## Density and volume per atom of crystals that contain iodine

This table covers 10 crystals that contain iodine. Their density and volume per atom were calculated in GPAW 26.7.0 at the r2SCAN level. Unlike the other columns, the mean atomic mass follows directly from the formula.

| crystal | mean atomic mass (u) | density (g/cm³) | volume per atom (Å³) |
|---|---|---|---|
| KIO3 (P1) | 42.8 | 4.00 | 17.75 |
| NaIO3 (R3m) | 39.6 | 3.70 | 17.78 |
| Zn6P3IBr2 (P31m) | 64.3 | 4.31 | 24.77 |
| MnGaTe2I (P2/m) | 101.4 | 5.34 | 31.53 |
| AuTe2I (Pmma) | 144.8 | 7.54 | 31.90 |
| Na2PdI6 (I4/mmm) | 101.5 | 4.50 | 37.44 |
| TlGeI3 (cubic perovskite) | 131.5 | 5.52 | 39.54 |
| RbGeI3 (cubic perovskite) | 107.8 | 4.29 | 41.71 |
| Cs2PdI6 (Fm-3m) | 126.0 | 4.91 | 42.64 |
| Sr2IBr3 (P-6m2) | 90.3 | 3.05 | 49.15 |

In this set, the density is highest for AuTe2I (7.54 g/cm³) and lowest for Sr2IBr3 (3.05 g/cm³). On the whole, entries whose mean atomic mass is higher also show a higher density. RbGeI3 runs against this trend: its mean atomic mass is higher than that of MnGaTe2I (107.8 u against 101.4 u), yet its density, at 4.29 g/cm³, is lower than the 5.34 g/cm³ of MnGaTe2I. For RbGeI3 the heavier atoms are outweighed by a larger volume per atom, 41.71 Å³ against 31.53 Å³ for MnGaTe2I, so RbGeI3 ends up the less dense of the two. Likewise, the density of Sr2IBr3 is lower than that of KIO3 (3.05 g/cm³ against 4.00 g/cm³), even though Sr2IBr3 has the higher mean atomic mass, 90.3 u compared with 42.8 u. More room per atom explains why Sr2IBr3 is less dense than KIO3 despite its heavier atoms. The volume per atom is 49.15 Å³ for Sr2IBr3 and 17.75 Å³ for KIO3.